Below are the change in volume per atom and distance to the site's neighbours of 14 point defects in crystals that contain aluminium. These were computed, not measured. We used HISS as run in the unnamed plane-wave code.

```json
[
  {"crystal": "AlP", "crystal structure": "zinc blende", "defect": "12.5% Br", "change in volume (%)": 3.9, "mean distance to neighbours (Å)": 2.9620},
  {"crystal": "BaLaAlS4", "crystal structure": "P2_1/m", "defect": "Gd-doped, cell of 28 atoms", "change in volume (%)": -0.7, "mean distance to neighbours (Å)": 2.8362},
  {"crystal": "TiAl3", "crystal structure": "I4/mmm", "defect": "4.17% Hg", "change in volume (%)": 1.1, "mean distance to neighbours (Å)": 2.8042},
  {"crystal": "AlPd", "crystal structure": "P2_13", "defect": "Pt-doped, cell of 32 atoms", "change in volume (%)": 0.0, "mean distance to neighbours (Å)": 2.7789},
  {"crystal": "Al5Mo", "crystal structure": "P6_322", "defect": "W-doped, cell of 36 atoms", "change in volume (%)": 0.0, "mean distance to neighbours (Å)": 2.7664},
  {"crystal": "Al", "crystal structure": "I4/mmm", "defect": "6.25% Ru", "change in volume (%)": -3.8, "mean distance to neighbours (Å)": 2.7539},
  {"crystal": "AlRu", "crystal structure": "CsCl type", "defect": "25% Gd", "change in volume (%)": 17.1, "mean distance to neighbours (Å)": 2.7508},
  {"crystal": "Al3Ni2", "crystal structure": "P-3m1", "defect": "Sn-doped, cell of 30 atoms", "change in volume (%)": 1.5, "mean distance to neighbours (Å)": 2.7282},
  {"crystal": "MnAl12", "crystal structure": "Im-3", "defect": "Fe-doped, cell of 52 atoms", "change in volume (%)": -0.1, "mean distance to neighbours (Å)": 2.6383},
  {"crystal": "MnAl2Si", "crystal structure": "P6_3/mmc", "defect": "Zn-doped, cell of 32 atoms", "change in volume (%)": 0.1, "mean distance to neighbours (Å)": 2.6321},
  {"crystal": "Al2Ru", "crystal structure": "Fddd", "defect": "Ga-doped, cell of 48 atoms", "change in volume (%)": 0.0, "mean distance to neighbours (Å)": 2.6303},
  {"crystal": "Al3Ir", "crystal structure": "P6_3/mmc", "defect": "25% Co", "change in volume (%)": -2.4, "mean distance to neighbours (Å)": 2.5969},
  {"crystal": "YAlO3", "crystal structure": "Pnma", "defect": "4.17% P", "change in volume (%)": 4.5, "mean distance to neighbours (Å)": 2.2055},
  {"crystal": "NbAlO4", "crystal structure": "C2/m", "defect": "16.7% Ga", "change in volume (%)": 0.9, "mean distance to neighbours (Å)": 1.9618}
]
```

The change in volume per atom was largest for AlRu with 25% Gd (17.1 %) and smallest for Al with 6.25% Ru (-3.8 %). We looked for a link between change in volume per atom and distance to the site's neighbours. The table showed none that was clear.